### Basal-plane lattice thermal conductivity at 300 K, elastic constant C33 and volume per atom for a set of crystals that contain gallium: calculated values

Listed below are 7 crystals that contain gallium together with their basal-plane lattice thermal conductivity at 300 K, elastic constant C33 and volume per atom. Each value is the result of a PBEsol calculation performed in GPAW.

```
crystal    structure  basal-plane lattice thermal conductivity at 300 K (W/(m K))  C33 (GPa)  volume per atom (Å³)
AlGaBAs3        P3m1                                                        26.07     196.63                 19.82
AlGa2Sb3       I-4m2                                                        31.70      82.02                 28.74
AlGa2As3       I-4m2                                                        32.25     108.59                 23.01
GaAlAs2        I-42d                                                        33.74     108.88                 23.00
GaAlAs2         P3m1                                                        34.91     149.58                 22.99
GaAlAs2          R3m                                                        36.47     140.73                 23.00
GaB2SbAs2      I-4m2                                                        66.35     185.04                 17.95
```

As a rule, the crystals whose elastic constant C33 is higher are those whose volume per atom is smaller. The tendency is not without exceptions. Not every pair follows the trend, however. AlGaBAs3 has a higher elastic constant C33 than GaB2SbAs2, with 196.63 GPa compared with 185.04 GPa, but its volume per atom of 19.82 Å³ is larger than the 17.95 Å³ of GaB2SbAs2. Of the crystals in the table, AlGaBAs3 has the highest elastic constant C33 at 196.63 GPa, and AlGa2Sb3 the lowest at 82.02 GPa.